Values of change in volume per atom, gap between filled and empty levels and substitution energy across cadmium-doped crystals

Below are calculated change in volume per atom, gap between filled and empty levels and substitution energy for 11 cadmium-doped crystals. The method throughout is HSE06, and the code is the unnamed code.

```
crystal       crystal structure                      defect  change in volume (%)  gap between filled and empty levels (eV)  substitution energy (eV)
ZnCN2                     I-42d  Cd-doped, cell of 48 atoms                  1.98                                     4.666                     0.807
ZnGeO3                      R3c  Cd-doped, cell of 40 atoms                  1.25                                     3.563                     1.300
Ca2SnO4                    Pbam  Cd-doped, cell of 28 atoms                  1.15                                     0.602                     5.867
Li2O                       Pnma  Cd-doped, cell of 48 atoms                  6.62                                     1.036                     5.155
InCuTe2                   I-42d  Cd-doped, cell of 32 atoms                  2.91                                     0.000                     0.695
SnO2                       Pbcn  Cd-doped, cell of 24 atoms                  1.56                                     0.907                     6.573
La2Zn2SbAsO2               P4mm  Cd-doped, cell of 32 atoms                  1.06                                     0.993                     0.336
La2O3                     P-3m1  Cd-doped, cell of 45 atoms                  0.07                                     0.000                     8.672
KZn2BBr2O3                  R32  Cd-doped, cell of 63 atoms                  1.06                                     5.045                     0.861
MgSe                zinc blende  Cd-doped, cell of 54 atoms                  0.35                                     3.475                     1.302
CaF2                   fluorite  Cd-doped, cell of 48 atoms                 −0.16                                     8.352                     5.276
```

Plotting the gap between filled and empty levels against the change in volume per atom for this set gives no clear pattern. The 7 crystals that contain oxygen have a mean gap between filled and empty levels of 1.735 eV. The others average 4.123 eV.

Defects are neutral throughout, and each energy is for atoms exchanged with the pure elements.